### Calculated minimum direct gaps of crystals of space group R-3

We calculated the minimum direct gaps of 10 crystals of space group R-3. The method was PBEsol, and the program was GPAW. The results are in the table. Unlike the other columns, the mean atomic mass was not computed. It was derived from the formula.

| crystal | mean atomic mass (u) | minimum direct gap (eV) |
|---|---|---|
| TaAg2SbO6 | 61 | 1.802 |
| TiRuBi2O6 | 66 | 0.646 |
| MgTiF6 | 23 | 4.688 |
| TlSbO3 | 75 | 2.401 |
| HfCdO3 | 68 | 3.094 |
| AgAsS2 | 62 | 1.187 |
| CdSnF6 | 43 | 3.931 |
| KBrF6 | 29 | 3.936 |
| BaSnO3 | 61 | 3.048 |
| MgGeO3 | 29 | 4.063 |

A larger minimum direct gap generally went with a lower mean atomic mass. This was a tendency, not a strict rule. An exception appeared with HfCdO3. Its minimum direct gap of 3.094 eV exceeded the 1.802 eV of TaAg2SbO6. Its mean atomic mass of 68 u was nonetheless higher than that of TaAg2SbO6, which was 61 u.